**Table of bulk modulus and maximum zone-centre phonon frequency without LO shift for crystals of space group R-3m**

Here are bulk modulus and maximum zone-centre phonon frequency without LO shift for 10 crystals of space group R-3m. The calculations used EAM and were carried out in LAMMPS 22 Jul 2025. The mean atomic mass follows directly from the formula of each crystal.

```
crystal   bulk modulus (GPa)  max. phonon at Γ, no LO shift (cm⁻¹)  mean atomic mass (u)
Pd2Pt3                269.51                                   188                 159.6
Zr2FeAu3              170.90                                   233                 138.2
FeCo2Pt4              233.39                                   247                 136.3
FePd4                 187.39                                   237                  96.3
FeCo2Pd4              188.02                                   251                  85.6
CoCu2Ag               123.96                                   267                  73.5
Zr2Ti3                105.57                                   239                  65.2
Co3Cu                 156.85                                   309                  60.1
FeCu                  133.78                                   267                  59.7
FeCo2Ni4              167.23                                   310                  58.4
```

The maximum zone-centre phonon frequency without LO shift ranges from 188 cm⁻¹ for Pd2Pt3 to 310 cm⁻¹ for FeCo2Ni4. A higher maximum zone-centre phonon frequency without LO shift tends to go with a lower mean atomic mass. FeCo2Pd4 and Zr2Ti3 are one exception to this. The maximum zone-centre phonon frequency without LO shift of FeCo2Pd4 is higher (251 cm⁻¹ against 239 cm⁻¹). Its mean atomic mass is higher (85.6 u against 65.2 u).